# Density, volume per atom and formation energy of crystals of space group P6/mmm

In this section I turn to 19 crystals of space group P6/mmm. Their density, volume per atom and formation energy, as listed below, come from calculations with PBE that I carried out in VASP 6.6.1. The mean atomic mass in the table is not a result of the calculations. It follows directly from the chemical formula.

| crystal | density (g/cm³) | volume per atom (Å³) | formation energy (eV/atom) | mean atomic mass (u) |
|---|---|---|---|---|
| LiC6 | 2.2 | 8.6 | -0.125 | 11 |
| WB2 | 12.8 | 8.9 | -0.075 | 68 |
| Mg2CrB6 | 3.4 | 8.9 | -0.196 | 18 |
| ZrCo3B2 | 7.8 | 10.3 | -0.572 | 48 |
| Ni6MoSi6 | 6.6 | 11.9 | -0.469 | 47 |
| YB2 | 5.1 | 12.1 | -0.578 | 37 |
| ScNi5 | 7.3 | 12.9 | -0.287 | 56 |
| MgCo6Ge6 | 7.9 | 13.2 | -0.232 | 63 |
| NaSb3O9 | 4.6 | 14.8 | -1.128 | 41 |
| LuH2Cl | 5.7 | 15.5 | -1.063 | 53 |
| InH2Cl | 4.1 | 15.6 | 0.117 | 38 |
| CaZrIr6Si4 | 11.9 | 16.2 | -0.735 | 116 |
| ScRh5 | 9.4 | 16.4 | -0.174 | 93 |
| PbC6 | 3.8 | 17.2 | 0.092 | 40 |
| LaYCo6Sn4 | 8.2 | 17.9 | -0.140 | 88 |
| YV6Sn6 | 7.6 | 18.7 | -0.228 | 85 |
| Ag2Bi | 10.3 | 22.8 | 0.138 | 142 |
| KFe2Hg9 | 10.5 | 25.7 | 0.184 | 163 |
| AgBi2 | 10.1 | 28.8 | 0.205 | 175 |

The largest volume per atom in the table belongs to AgBi2 and the smallest to LiC6. Looking down the table, I see that the crystals with a larger volume per atom mostly show a higher mean atomic mass too. A counterexample: InH2Cl (volume per atom 15.6 Å³, mean atomic mass 38 u) and WB2 (volume per atom 8.9 Å³, mean atomic mass 68 u). The volume per atom of InH2Cl is larger, yet its mean atomic mass is lower. If I take only the 4 crystals that contain boron, the mean volume per atom comes to 10.1 Å³. The remaining crystals give a mean of 17.1 Å³.

Measured volumes are usually slightly smaller than those obtained with PBE, so the densities given here are likely slightly too low.